Listed here are the Fermi velocity, density, density of states near the Fermi level and lattice parameter a of 8 crystals with the zinc-blende structure that contain nitrogen, each value calculated with PBE in Quantum ESPRESSO 7.5.

\begin{tabular}{lrrrr}
\hline
crystal & mean Fermi velocity (×10⁵ m/s) & density (g/cm³) & DOS within 0.2 eV of the Fermi level (states/eV per atom) & a (Å) \\
\hline
TcN & 2.397 & 7.8 & 0.6 & 4.57 \\
VN & 2.462 & 4.9 & 1.1 & 4.44 \\
FeN & 3.657 & 6.2 & 0.7 & 4.22 \\
TaN & 3.855 & 12.0 & 0.6 & 4.76 \\
WN & 4.717 & 13.0 & 0.9 & 4.66 \\
NiN & 4.755 & 6.0 & 0.9 & 4.32 \\
CoN & 4.927 & 6.3 & 0.7 & 4.24 \\
HfN & 7.345 & 10.8 & 0.3 & 4.91 \\
\hline
\end{tabular}

In this table the largest lattice parameter a belongs to HfN, with 4.91 Å, and the smallest lattice parameter a to FeN, with 4.22 Å. The density tends to grow with the lattice parameter a, with some exceptions. One deviation concerns VN and FeN: with 4.44 Å against 4.22 Å, VN has the larger lattice parameter a, yet its density, 4.9 g/cm³, is lower than the 6.2 g/cm³ of FeN.